Results for crystals of three elements: density, Young's modulus and volume per atom

The table below lists the density, Young's modulus and volume per atom of 6 crystals of three elements, calculated with PBE in VASP 6.6.1.

```
crystal   structure  density (g/cm³)  Young's modulus (GPa)  volume per atom (Å³)
Hf4CN3        Pm-3m           13.430                 429.04                 11.87
Al3BiSb2      I-4m2            4.731                  67.26                 31.21
InAlSb2        P3m1            4.819                  58.55                 33.20
Y2PS         P4/mmm            4.562                 149.78                 21.92
ZrNiF6        Fm-3m            3.331                  92.28                 16.44
TiIrO4         Cmmm            7.713                 258.99                 10.91
```

The largest volume per atom here is that of InAlSb2, 33.20 Å³, and the smallest is found for TiIrO4, 10.91 Å³. If the crystals are compared in pairs, the one with the higher Young's modulus usually has the smaller volume per atom. Compare Hf4CN3 with TiIrO4: Hf4CN3 has the higher Young's modulus (429.04 GPa against 258.99 GPa) but the larger volume per atom (11.87 Å³ against 10.91 Å³).